# Values of mean nearest-neighbour distance, layer spacing and band gap in a set of sheets that contain carbon

Below are rev-vdW-DF2 values of mean nearest-neighbour distance, layer spacing and band gap for 6 sheets that contain carbon, all calculated with Quantum ESPRESSO.

\begin{tabular}{lrrrr}
\hline
crystal & form & mean nearest-neighbour distance (Å) & layer spacing (Å) & band gap (eV) \\
\hline
SiC & 2 layers & 1.790 & 3.347 & 1.99 \\
B2TeC & 2 layers & 1.803 & 6.330 & 0.00 \\
GeC & turned 180°, C over a hollow & 1.865 & 3.588 & 1.10 \\
GaCCl & 2 layers & 2.015 & 9.779 & 0.00 \\
YCI & 2 layers & 2.254 & 10.436 & 0.00 \\
GePbTeC & 3 layers & 2.293 & 9.141 & 0.00 \\
\hline
\end{tabular}

Crystals with a larger band gap tend to have a smaller layer spacing. The layer spacing is largest for YCI, at 10.436 Å, and smallest for SiC, at 3.347 Å.